The table below summarises the minimum direct gap, surface energy, electron affinity and mean nearest-neighbour distance of 15 films with (100) faces. All values were obtained from PBEsol calculations performed in VASP 6.6.1.

\begin{tabular}{lrrrrrr}
\hline
crystal & crystal structure & film & minimum direct gap (eV) & surface energy (J/m²) & electron affinity (eV) & mean nearest-neighbour distance (Å) \\
\hline
TaAlO4(100) & C2/m & 5.8 Å & 4.4 & 0.74 & 3.322 & 1.84 \\
AlPO4(100) & I-4 & 10.1 Å & 3.9 & 1.11 & 4.492 & 1.58 \\
GaNO4(100) & I-4 & 9.1 Å & 3.2 & -0.50 & 4.623 & 1.43 \\
LaTaSi2O8(100) & I-4m2 & 10.3 Å & 3.1 & 0.50 & 3.982 & 1.73 \\
SiGeO4(100) & Cmmm & 12.1 Å & 2.8 & 1.26 & 5.277 & 1.77 \\
CdSeO4(100) & Pmn2\_1 & 6.6 Å & 2.7 & 0.35 & 5.531 & 1.76 \\
Ga5As4P(100) & Imm2 & 4.0 Å & 1.6 & 0.59 & 3.705 & 2.36 \\
AlGaInAs3(100) & Imm2 & 4.1 Å & 1.4 & 0.56 & 3.761 & 2.44 \\
Ba2ZrS4(100) & I4/mmm & 9.9 Å & 1.4 & 0.46 & 3.331 & 2.65 \\
AlB2N3(100) & I-4m2 & 6.8 Å & 1.4 & 2.30 & 4.012 & 1.59 \\
Te8Se(100) & C2 & 3.7 Å & 1.3 & 0.18 & 3.989 & 2.73 \\
Cd3TeSeS(100) & Imm2 & 8.7 Å & 1.2 & 0.31 & 4.239 & 2.57 \\
CdHg4S5(100) & Imm2 & 6.2 Å & 1.0 & 0.31 & 4.570 & 2.49 \\
GaIn2Sb3(100) & I-4m2 & 4.5 Å & 0.7 & 0.41 & 4.046 & 2.71 \\
YScInN3(100) & C2/m & 14.7 Å & 0.5 & 2.35 & 2.711 & 2.20 \\
\hline
\end{tabular}

In broad terms, the mean nearest-neighbour distance tends to be smaller where the minimum direct gap is larger. One exception is Ba2ZrS4(100) relative to YScInN3(100). The minimum direct gap is 1.4 eV for Ba2ZrS4(100) and 0.5 eV for YScInN3(100), but the mean nearest-neighbour distance of Ba2ZrS4(100), 2.65 Å, is larger than the 2.20 Å of YScInN3(100).